The table lists the mean nearest-neighbour distance, formation energy and density of 9 crystals of space group P-3m1 that contain antimony, calculated with MACE-MPA-0 in MACE.

```
crystal     mean nearest-neighbour distance (Å)  formation energy (eV/atom)  density (g/cm³)
La3Sb2S                                    3.14                      -1.552            6.044
Y3Sb2S                                     2.97                      -1.410            5.567
Sc3Sb2S                                    2.80                      -1.203            4.972
CaMg2Sb2                                   2.95                      -0.720            3.811
EuCd2Sb2                                   2.99                      -0.512            6.828
GdMn2Sb2                                   2.79                      -0.253            6.932
In2AuSb3                                   2.93                      -0.028            7.968
GaIn2SbAs2                                 2.82                      -0.015            6.667
ZnFe2HgSb4                                 2.65                       0.078            8.431
```

No crystal in the table exceeds the mean nearest-neighbour distance of La3Sb2S, which is 3.14 Å, and none falls below that of ZnFe2HgSb4, which is 2.65 Å. In most of the table, where the mean nearest-neighbour distance is larger, the formation energy is lower.

The tendency does not hold for EuCd2Sb2 and Sc3Sb2S. The mean nearest-neighbour distance of EuCd2Sb2, 2.99 Å, is larger than that of Sc3Sb2S, 2.80 Å, but its formation energy, -0.512 eV/atom, is higher than the -1.203 eV/atom of Sc3Sb2S. Likewise, GaIn2SbAs2 has a larger mean nearest-neighbour distance than GdMn2Sb2 (2.82 Å versus 2.79 Å), while the formation energy of GaIn2SbAs2 is higher (-0.015 eV/atom versus -0.253 eV/atom). Although the mean nearest-neighbour distance of Sc3Sb2S (2.80 Å) is close to that of GdMn2Sb2 (2.79 Å), the formation energy of Sc3Sb2S is -1.203 eV/atom, clearly different from the -0.253 eV/atom of GdMn2Sb2. The members of the series Sc3Sb2S 2.80 Å, Y3Sb2S 2.97 Å, La3Sb2S 3.14 Å differ in a single element, taken from successive periods of one group. The mean nearest-neighbour distance grows from each member to the next.